# Table of maximum gap near the Fermi level and maximum atomic spin moment for point defects in crystals that contain oxygen

For 7 point defects in crystals that contain oxygen, the maximum gap near the Fermi level and maximum atomic spin moment were calculated with DD-PBE0 using the unnamed code and are given below. Before these calculations, all structures had been relaxed with HSE06.

```
crystal,crystal structure,defect,max. gap near the Fermi level (eV),max. spin moment of an atom (μB)
HfSiO4,I4_1/amd,"Ru-doped, cell of 48 atoms",3.014,1.100
Ba2LaTaO6,R-3,"N-doped, cell of 30 atoms",2.585,0.698
SnO2,P4_2/mnm,"Ir-doped, cell of 24 atoms",2.486,0.602
Y2O3,P-3m1,"P-doped, cell of 45 atoms",2.666,0.576
TiBi2O5,Cmc2_1,"P-doped, cell of 32 atoms",1.915,0.470
Nb2O5,C2/c,"H-doped, cell of 28 atoms",2.619,0.394
Al4Bi2O9,Pbam,"Ge-doped, cell of 30 atoms",2.767,0.179
```

The largest maximum gap near the Fermi level belongs to Ru-doped HfSiO4 (3.014 eV). The smallest belongs to P-doped TiBi2O5 (1.915 eV). Within this set, knowing the maximum gap near the Fermi level of a crystal says little about its maximum atomic spin moment.